Computed values of the net spin moment per atom and density of states near the Fermi level are given for 13 crystals that contain cobalt. We used PBEsol+SOC within VASP. Before computing these properties, we relaxed each structure with PBEsol. The calculations do not produce the mean atomic mass. We obtain it from the formula of each crystal.

```
crystal,structure,mean atomic mass (u),net moment per atom (μB),DOS within 0.2 eV of the Fermi level (states/eV per atom)
TiCoGe,P-62m,60,0.043,0.824
FeCo3B4,Pm,34,0.109,0.556
CoW,R-3m,121,0.208,1.115
Nb2Co7,C2/m,66,0.615,1.482
CdCo,P6/mmm,86,0.656,0.780
CoAg,R-3m,83,0.853,1.145
CoAg,P4/mmm,83,0.859,1.262
CoPd,Pmma,83,1.114,1.097
CoNi,CsCl type,59,1.136,1.780
Fe2CoGe,F-43m,61,1.247,0.487
Co3Rh,Cu3Au type,70,1.364,1.414
FeCo2Pd,P4/mmm,70,1.604,0.913
FeCo3,Cu3Au type,58,1.792,1.128
```

Knowing the density of states near the Fermi level of a crystal here does not indicate its net spin moment per atom in any clear way. Consider CoAg (R-3m) and FeCo3. Their densities of states near the Fermi level are close (1.145 states/eV per atom and 1.128 states/eV per atom). Their net spin moments per atom are clearly different (0.853 μB and 1.792 μB). At 1.792 μB, FeCo3 shows the largest net spin moment per atom of the set. TiCoGe shows the smallest, with 0.043 μB.